The table below lists the band gaps of 13 crystals that contain oxygen, calculated with LDA in GPAW 26.7.0. All structures were first relaxed with HSE06+D3 and then used unchanged in the calculations. The mean atomic mass is derived from the formula alone and is included for reference.

| crystal | structure | band gap (eV) | mean atomic mass (u) |
|---|---|---|---|
| H2SeC10O2F4 | P-1 | 3.0 | 16.27 |
| FeC5O5 | C2/c | 3.6 | 17.81 |
| AsOF | Cc | 4.1 | 36.64 |
| CaCl2O4 | Ccce | 2.7 | 25.00 |
| TeH2C10O2F4 | P-1 | 2.7 | 18.83 |
| CO2 | P4_2/mnm | 6.3 | 14.67 |
| ZrMo2O8 | P-3m1 | 2.9 | 37.37 |
| H2C10SO2F4 | P-1 | 3.1 | 13.80 |
| CO2 | Pa-3 | 6.5 | 14.67 |
| CO2 | rutile | 6.3 | 14.67 |
| RuC3Br2O3 | C2/m | 2.1 | 38.32 |
| CO2 | Pbcn | 6.3 | 14.67 |
| ZrWMoO8 | P3m1 | 3.0 | 45.36 |

As a rule, though not in every case, the mean atomic mass is lower where the band gap is larger. AsOF and H2SeC10O2F4 go against this tendency. AsOF has the larger band gap (4.1 eV against 3.0 eV), yet its mean atomic mass is higher (36.64 u against 16.27 u).

The largest band gap in the table belongs to CO2 (Pa-3), at 6.5 eV, and the smallest to RuC3Br2O3, at 2.1 eV. The mean band gap is 2.9 eV among the 3 crystals that contain hydrogen and 4.4 eV among the rest. The calculations cannot confirm that all of these crystals can be made. Some have so far been described only on paper.